I've put the mean nearest-neighbour distance and formation energy of 6 crystals that contain bismuth into the table below. The figures come from AM05 calculations run in SIESTA. Just to be clear, the mean atomic masses are not computed results but are simply derived from the formulae.

```
crystal	structure	mean nearest-neighbour distance (Å)	mean atomic mass (u)	formation energy (eV/atom)
Bi3Sb	Cm	3.038	187.2	0.007
NaScBi2Sb2	Pm	3.127	121.6	-0.346
Li2AuBi	F-43m	2.918	105.0	-0.413
NaScBi2As2	Pmm2	2.886	106.0	-0.422
YBi	rock salt	3.124	148.9	-0.948
TaBiO4	Cmmm	2.041	75.7	-2.076
```

- On the whole, crystals with a larger mean nearest-neighbour distance also have a higher mean atomic mass, though not without exceptions.
- NaScBi2Sb2 goes against this: its mean nearest-neighbour distance is larger than that of Bi3Sb (3.127 Å against 3.038 Å), yet its mean atomic mass is lower (121.6 u against 187.2 u).
- The mean nearest-neighbour distance is largest for NaScBi2Sb2, at 3.127 Å, and smallest for TaBiO4, at 2.041 Å.